### Crystals of space group R-3m: Sommerfeld coefficient and quasiparticle mass enhancement

For 12 crystals of space group R-3m, the table gives the Sommerfeld coefficient and quasiparticle mass enhancement as calculated with PBEsol+DMFT in w2dynamics 1.1.5 on the bands of Quantum ESPRESSO 7.5. Before these calculations, the structures had been relaxed with another method, r2SCAN. DMFT describes the paramagnet at 600 K. Mean atomic masses come straight from the formula, not from the calculations.

| crystal | mean atomic mass (u) | Sommerfeld coefficient γ (mJ/(K²·mol of atoms)) | mass enhancement |
|---|---|---|---|
| Zr2Mo2C3N | 53.05 | 0.936 | 1.14 |
| Pd | 106.42 | 8.053 | 1.30 |
| V3Mo2 | 68.95 | 2.302 | 1.21 |
| Al4CoIr2 | 78.76 | 1.692 | 1.22 |
| Zr3Mo2 | 93.11 | 2.629 | 1.05 |
| Ti3Mo2 | 67.10 | 3.628 | 1.16 |
| ScVN2 | 30.98 | 1.814 | 1.61 |
| V4C3O | 31.98 | 1.430 | 1.32 |
| CrB3 | 21.11 | 0.092 | 1.16 |
| NiIr | 125.46 | 5.060 | 1.37 |
| TaNbC2 | 74.47 | 0.829 | 1.04 |
| ScNbC2 | 40.47 | 0.365 | 1.01 |

A higher mean atomic mass mostly goes with a larger Sommerfeld coefficient in this table. Compare TaNbC2 with ScVN2. The mean atomic mass of TaNbC2 is higher (74.47 u against 30.98 u), while its Sommerfeld coefficient is smaller (0.829 mJ/(K²·mol of atoms) against 1.814 mJ/(K²·mol of atoms)). Averaged over the 4 crystals that contain carbon, the Sommerfeld coefficient is 0.890 mJ/(K²·mol of atoms), compared with 3.159 mJ/(K²·mol of atoms) for the rest.